# Calculated distance to the site's neighbours, maximum gap near the Fermi level and change in volume per atom of point defects in crystals that contain silicon

Each of the 17 point defects in crystals that contain silicon below appears with its distance to the site's neighbours, maximum gap near the Fermi level and change in volume per atom, computed with PBEsol in VASP 6.6.1.

\begin{tabular}{lrrrrr}
\hline
crystal & crystal structure & defect & mean distance to neighbours (Å) & max. gap near the Fermi level (eV) & change in volume (\%) \\
\hline
ZnSiAs2 & I-42d & Al-doped, cell of 32 atoms & 2.44 & 1.08 & 0.55 \\
Si5Ge & Imm2 & 20\% As & 2.42 & 0.46 & 1.44 \\
LaNbSi2O8 & I-4m2 & In-doped, cell of 36 atoms & 1.98 & 1.80 & 3.52 \\
ZnSiN2 & P3m1 & 25\% In, −0.75\% biaxial strain in the (0001) plane & 2.09 & 0.95 & 2.72 \\
SiC & Cm & Ga-doped, cell of 24 atoms & 1.97 & 0.40 & 1.04 \\
SnSiO4 & P2\_1 & 12.5\% F & 1.78 & 2.06 & 11.32 \\
ZnSiO3 & R32 & Fe-doped, cell of 40 atoms & 1.95 & 1.14 & 1.38 \\
MgZnSi2As4 & I-4 & 25\% Ga & 2.43 & 0.99 & 1.17 \\
SiO2 & C222\_1 & 4.17\% As & 2.33 & 2.58 & 3.39 \\
Si3Ge3N8 & Cc & O-doped, cell of 28 atoms & 1.90 & 2.09 & 1.45 \\
Si3N4 & I-43d & 16.7\% In & 2.02 & 3.00 & 10.19 \\
Si & diamond & C-doped, cell of 32 atoms & 1.98 & 0.40 & -3.92 \\
Li2Si2O5 & Ccc2 & 25\% Cd & 2.43 & 2.73 & 5.87 \\
NbSi2BiO8 & I-4m2 & N-doped, cell of 36 atoms & 1.73 & 0.93 & -0.62 \\
ZrPtSi & half-Heusler & P-doped, cell of 24 atoms & 2.66 & 1.38 & 0.00 \\
TiSiC2 & R3m & P-doped, cell of 28 atoms & 2.29 & 0.96 & 3.42 \\
SiGeO4 & Cmmm & Ti-doped, cell of 24 atoms & 1.92 & 1.92 & 1.54 \\
\hline
\end{tabular}

SnSiO4 with 12.5% F and O-doped Si3Ge3N8 have nearly the same maximum gap near the Fermi level (2.06 eV and 2.09 eV) but clearly different values of change in volume per atom (11.32 % and 1.45 %). Where the maximum gap near the Fermi level is larger, the change in volume per atom is in most cases larger too. This does not hold for P-doped ZrPtSi and Si5Ge with 20% As. The maximum gap near the Fermi level of P-doped ZrPtSi is larger (1.38 eV against 0.46 eV), while its change in volume per atom is smaller (0.00 % against 1.44 %).